Elastic constant C33, density and bulk modulus of crystals that contain lanthanum

For 10 crystals that contain lanthanum, the table gives the elastic constant C33, density and bulk modulus as calculated with SevenNet-0 in SevenNet.

| crystal | structure | C33 (GPa) | density (g/cm³) | bulk modulus (GPa) |
|---|---|---|---|---|
| LiLa3In4 | I4mm | 49 | 6.3 | 41.94 |
| LaAl2Pb2 | P-3m1 | 68 | 7.0 | 43.44 |
| La2FeMoSi2 | P-4m2 | 75 | 6.2 | 66.63 |
| La2RuBiO6 | R3 | 71 | 7.4 | 88.82 |
| LaMnCoSi2 | I-4m2 | 102 | 6.1 | 102.28 |
| LaScIn2O6 | R3 | 163 | 6.1 | 131.54 |
| CsLaGe2O6 | P4/mmm | 243 | 6.9 | 143.27 |
| LaAl2BiO6 | P-3m1 | 249 | 6.1 | 155.90 |
| LaTaSiGeO8 | I-4m2 | 392 | 6.0 | 162.17 |
| LaTiAl2O6 | P4/mmm | 363 | 5.5 | 219.54 |

A higher elastic constant C33 mostly goes with a lower density in this table. La2RuBiO6 goes against this tendency. Its elastic constant C33 is higher than that of LiLa3In4 (71 GPa against 49 GPa), yet its density, 7.4 g/cm³, is higher than the 6.3 g/cm³ of LiLa3In4. Another case to look at is CsLaGe2O6 compared with La2FeMoSi2. Although CsLaGe2O6 has the higher elastic constant C33 of the two, at 243 GPa against 75 GPa, its density is higher: 6.9 g/cm³ for CsLaGe2O6, 6.2 g/cm³ for La2FeMoSi2. The density ranges from 5.5 g/cm³ for LaTiAl2O6 to 7.4 g/cm³ for La2RuBiO6.